**Table of net spin moment per atom and band gap on the k-point mesh, crystals that contain oxygen**

This table holds calculated net spin moment per atom and band gap on the k-point mesh for 10 crystals that contain oxygen. The method was r2SCAN, and the program was VASP. Geometry relaxation was done separately, using PBE+U. A gap below 0.1 eV counts as zero. The mean atomic mass is not a calculated result. It follows from the formula.

<table>
<tr><th>crystal</th><th>structure</th><th>mean atomic mass (u)</th><th>net moment per atom (μB)</th><th>gap on the k-point mesh (eV)</th></tr>
<tr><td>V2NiPtO6</td><td>Pbam</td><td>45</td><td>0.42</td><td>0.00</td></tr>
<tr><td>Sr3Ti4Mn2O15</td><td>C2/m</td><td>34</td><td>0.25</td><td>0.00</td></tr>
<tr><td>Cr3AlAg4O8</td><td>C2/m</td><td>46</td><td>0.19</td><td>0.82</td></tr>
<tr><td>BaMn3Fe4O12</td><td>C2/m</td><td>36</td><td>0.18</td><td>0.00</td></tr>
<tr><td>Mg3FeRh8O16</td><td>Cm</td><td>43</td><td>0.14</td><td>0.00</td></tr>
<tr><td>MnFeBi2O6</td><td>P2_1/c</td><td>62</td><td>0.10</td><td>0.13</td></tr>
<tr><td>MgMnSnO4</td><td>Imma</td><td>37</td><td>0.00</td><td>1.40</td></tr>
<tr><td>MnI2O6</td><td>P2_1</td><td>45</td><td>0.00</td><td>2.21</td></tr>
<tr><td>La2TlCoO6</td><td>P2_1/c</td><td>64</td><td>0.00</td><td>0.69</td></tr>
<tr><td>V3O7F</td><td>Cmmm</td><td>26</td><td>0.00</td><td>0.18</td></tr>
</table>

A larger band gap on the k-point mesh usually goes with a smaller net spin moment per atom in this table. Cr3AlAg4O8 goes against this. Its band gap on the k-point mesh is larger than that of MnFeBi2O6 (0.82 eV against 0.13 eV). Yet its net spin moment per atom is larger (0.19 μB against 0.10 μB).